Table of maximum gap near the Fermi level and maximum atomic spin moment for point defects in crystals that contain nitrogen

The table lists the maximum gap near the Fermi level and maximum atomic spin moment of 7 point defects in crystals that contain nitrogen, as calculated with PBE in SIESTA. The geometries were taken from an earlier relaxation with PBEsol.

| crystal | crystal structure | defect | max. gap near the Fermi level (eV) | max. spin moment of an atom (μB) |
|---|---|---|---|---|
| Si2GeN4 | I-42d | B-doped, cell of 28 atoms | 3.2 | 0.1 |
| NaNO2 | Imm2 | C-doped, cell of 32 atoms | 1.3 | 0.5 |
| Ge3N4 | P6_3/m | N interstitial, cell of 29 atoms | 0.4 | 0.4 |
| Al3BN4 | P-42m | Li interstitial, +2.4% biaxial strain in the (001) plane, cell of 33 atoms | 1.4 | 0.2 |
| Si3N4 | P31c | N vacancy (site 1 of 4), cell of 27 atoms | 1.4 | 0.4 |
| GaN | zinc blende | Fe-doped, cell of 32 atoms | 1.1 | 3.8 |
| Zr3Si3N8 | R3 | F interstitial, cell of 29 atoms | 1.2 | 0.4 |

A larger maximum gap near the Fermi level is in general accompanied by a smaller maximum atomic spin moment. One departure is seen for C-doped NaNO2, whose maximum gap near the Fermi level of 1.3 eV is larger than the 0.4 eV of the N interstitial in Ge3N4, while its maximum atomic spin moment of 0.5 μB is larger than the 0.4 μB of the N interstitial in Ge3N4. The maximum gap near the Fermi level ranges from 0.4 eV for the N interstitial in Ge3N4 to 3.2 eV for B-doped Si2GeN4.